The table lists the minimum direct gaps of 10 crystals that contain bismuth, calculated with HSE06@PBE in GPAW 26.7.0. Structural relaxation was done separately, with PBE+D3(BJ), prior to these calculations. Unlike the other columns, the mean atomic mass is fixed by the formula alone.

```json
[
  {"crystal": "Bi4BrCl3O4", "structure": "Amm2", "minimum direct gap (eV)": 3.43, "mean atomic mass (u)": 90.51},
  {"crystal": "BiBr3", "structure": "P-31m", "minimum direct gap (eV)": 3.32, "mean atomic mass (u)": 112.17},
  {"crystal": "Bi4Sb2Te9", "structure": "C2/m", "minimum direct gap (eV)": 0.38, "mean atomic mass (u)": 148.52},
  {"crystal": "BiI3", "structure": "P-3", "minimum direct gap (eV)": 3.14, "mean atomic mass (u)": 147.42},
  {"crystal": "BiSbS3", "structure": "P2_1/m", "minimum direct gap (eV)": 0.94, "mean atomic mass (u)": 85.38},
  {"crystal": "CdBiClO2", "structure": "P2_1/m", "minimum direct gap (eV)": 4.17, "mean atomic mass (u)": 77.77},
  {"crystal": "Bi2Te2O", "structure": "P4/nmm", "minimum direct gap (eV)": 1.21, "mean atomic mass (u)": 137.83},
  {"crystal": "BiCl3", "structure": "P-3", "minimum direct gap (eV)": 4.14, "mean atomic mass (u)": 78.83},
  {"crystal": "Bi2SbAsTe5Se", "structure": "Pm", "minimum direct gap (eV)": 0.30, "mean atomic mass (u)": 133.16},
  {"crystal": "BiBr3", "structure": "P-3", "minimum direct gap (eV)": 3.59, "mean atomic mass (u)": 112.17}
]
```

Most crystals with a larger minimum direct gap show a lower mean atomic mass. The tendency does not hold for BiBr3 (P-31m) and BiSbS3. Although BiBr3 (P-31m) has the larger minimum direct gap, 3.32 eV against 0.94 eV, its mean atomic mass of 112.17 u is higher than the 85.38 u of BiSbS3.